Crystals of three elements: minimum direct gaps

Listed below are 15 crystals of three elements with their minimum direct gaps. These are calculated values, obtained with LDA in CP2K. All structures had first been relaxed with PBE+D3(BJ), and the calculations were made on those. The mean atomic mass in the table is not a result of the calculations. It follows directly from the formula.

```
crystal   structure  mean atomic mass (u)  minimum direct gap (eV)
CdSnO2       P2_1/m                  65.8                     1.00
In2TeSe          Cm                 109.1                     0.50
AlBN2          Amm2                  16.5                     2.75
Sn2SeS3      Pmc2_1                  68.8                     0.63
ZrTiS6           Pm                  41.4                     0.55
GaInS2        P-3m1                  62.2                     0.67
AlB3N4         Imm2                  14.4                     2.73
Sc2Br3F3         R3                  48.3                     3.02
Mo2SeS3        C2/m                  61.2                     1.40
NiPS3          C2/m                  37.2                     0.55
In4Se3S        P3m1                  91.0                     0.15
ScHS2        Cmc2_1                  27.5                     1.49
Al2SeS         P3m1                  41.2                     2.12
ScSb3Te6        R3m                 117.6                     0.30
Ti2CO2        I-4m2                  27.9                     0.79
```

The minimum direct gap is largest for Sc2Br3F3 and smallest for In4Se3S, at 3.02 eV and 0.15 eV. There is a general tendency for the minimum direct gap to be smaller where the mean atomic mass is higher.

An exception can be seen in CdSnO2, whose mean atomic mass (65.8 u) is higher than that of NiPS3 (37.2 u), while its minimum direct gap (1.00 eV) is larger than that of NiPS3 (0.55 eV). The mean atomic mass is 41.4 u for ZrTiS6 and 41.2 u for Al2SeS, practically the same. The minimum direct gap, by contrast, is 0.55 eV and 2.12 eV respectively. Taking separately the 3 crystals that contain aluminium, I find a mean minimum direct gap of 2.53 eV, compared with 0.92 eV for the other crystals.